## Point defects in crystals that contain silicon: density of states near the Fermi level and distance to the site's neighbours from calculations

For 9 point defects in crystals that contain silicon we calculated the density of states near the Fermi level and distance to the site's neighbours with GFN1-xTB in tblite, and the table collects the results.

```
crystal    crystal structure                                              defect  DOS within 0.4 eV of the Fermi level (states/eV per atom)  mean distance to neighbours (Å)
Si4GeSnC4                R3m                                             8.33% B                                                       0.05                           2.0358
Si4PbC5                  R3m                          Ge-doped, cell of 40 atoms                                                       0.00                           2.0478
Si6GeC5                   Cm                                            5.56% Ga                                                       0.11                           2.0563
TaSi3C4                 P3m1                          Nb-doped, cell of 32 atoms                                                       0.33                           2.1994
Si2Ge5Sn                P3m1                           P-doped, cell of 32 atoms                                                       0.15                           2.4789
Si5Ge4C                I-4m2                                              10% Ga                                                       0.19                           2.5031
SiGe6Sn                 P3m1                          Ga-doped, cell of 32 atoms                                                       0.12                           2.5381
Si7Ge                   R-3m  14.3% As, +0.8% biaxial strain in the (0001) plane                                                       0.69                           2.6523
Si5Ge3C2                 R3m                          In-doped, cell of 30 atoms                                                       0.17                           2.6593
```

The density of states near the Fermi level is highest for Si7Ge with 14.3% As (0.69 states/eV per atom) and lowest for Ge-doped Si4PbC5 (0.00 states/eV per atom). In general, a higher density of states near the Fermi level comes with a larger distance to the site's neighbours in this table, with some exceptions. Nb-doped TaSi3C4 and Ga-doped SiGe6Sn go against the trend. Nb-doped TaSi3C4 has the higher density of states near the Fermi level of the two (0.33 states/eV per atom versus 0.12 states/eV per atom), but its distance to the site's neighbours of 2.1994 Å is smaller than the 2.5381 Å we get for Ga-doped SiGe6Sn. For the 6 crystals that contain carbon, the density of states near the Fermi level averages 0.14 states/eV per atom, compared with 0.32 states/eV per atom for the remaining ones.